The table below lists the work function and density of states near the Fermi level of 13 films that contain palladium. All values were calculated with PBE using GPAW 26.7.0.

\begin{tabular}{lrrrr}
\hline
crystal & crystal structure & film & work function (eV) & DOS within 0.2 eV of the Fermi level (states/eV per atom) \\
\hline
Na4PdPtAs4(100) & C2/m & 20.4 Å & 2.3 & 0.150 \\
SrZnPdSi2(100) & I-4m2 & 6.4 Å & 3.8 & 0.411 \\
LaPd2Ge2(100) & I4/mmm & 8.8 Å & 4.0 & 0.646 \\
FeCoPd(100) & I4mm & 4.3 Å & 4.3 & 0.925 \\
PdSn(010) & – & 8 Å, Pd at the surface & 4.3 & 0.449 \\
Pd2SiGe(001) & P2\_1/m & 6.3 Å & 4.4 & 0.575 \\
Ag3Pd(100) & Pnnm & 5.0 Å & 4.5 & 0.353 \\
TiPdGe(10-10) & P-62m & 3.8 Å & 4.5 & 1.312 \\
CoPdAs(010) & Pnma & 5.5 Å & 4.7 & 0.762 \\
NiPdSiGe(010) & – & 12 Å, Ge at the surface & 4.7 & 0.540 \\
PdPtSi2(010) & P2\_1/m & 5.3 Å & 4.7 & 0.439 \\
Hf2PdSi3(001) & – & 8 Å, Pd at the surface & 4.8 & 0.630 \\
HfPd3(0001) & P6\_3/mmc & 7.0 Å & 4.9 & 0.375 \\
\hline
\end{tabular}

In this table the density of states near the Fermi level and the work function show no clear relation to each other. If we take the 4 crystals that contain germanium, their mean density of states near the Fermi level is 0.768 states/eV per atom. For the remaining crystals it is 0.499 states/eV per atom. The density of states near the Fermi level ranges from 0.150 states/eV per atom for Na4PdPtAs4(100) to 1.312 states/eV per atom for TiPdGe(10-10).